# Calculated maximum zone-centre phonon frequency without LO shift, elastic constant C33, minimum optical phonon frequency and volume per atom across crystals of space group P3m1 that contain oxygen

The values of maximum zone-centre phonon frequency without LO shift, elastic constant C33, minimum optical phonon frequency and volume per atom in the table come from PET-OMat-S calculations in UPET on 12 crystals of space group P3m1 that contain oxygen.

| crystal | max. phonon at Γ, no LO shift (cm⁻¹) | C33 (GPa) | min. optical phonon at Γ (cm⁻¹) | volume per atom (Å³) |
|---|---|---|---|---|
| Mg4SiGeO8 | 911.67 | 317.0 | 130.84 | 11.1 |
| Mg3CdO4 | 614.29 | 163.3 | 67.39 | 13.4 |
| Mg2ZnCdO4 | 604.33 | 172.2 | 59.79 | 13.4 |
| Mg2CdCo3O6 | 579.08 | 259.9 | 68.12 | 10.4 |
| LaScO3 | 578.30 | 125.2 | 126.10 | 14.2 |
| MgCdCo2O4 | 573.17 | 169.8 | 26.13 | 13.4 |
| MgCu3O4 | 564.29 | 193.8 | 54.81 | 11.8 |
| CaZn3Cd2O6 | 558.88 | 167.2 | 17.42 | 14.8 |
| ZnCd2CuO4 | 520.65 | 152.4 | 33.86 | 14.4 |
| MgMnO2 | 495.95 | 143.0 | 132.07 | 13.3 |
| CdCu2O3 | 473.25 | 176.0 | 38.59 | 13.2 |
| CoCu4O5 | 458.18 | 214.7 | 18.84 | 11.7 |

Of all entries, Mg4SiGeO8 has the highest elastic constant C33, at 317.0 GPa, and LaScO3 has the lowest, at 125.2 GPa. Crystals with a larger volume per atom mostly have a lower elastic constant C33. An exception is CaZn3Cd2O6, whose volume per atom of 14.8 Å³ is larger than that of MgMnO2 (13.3 Å³), while its elastic constant C33, 167.2 GPa, is higher than that of MgMnO2, 143.0 GPa.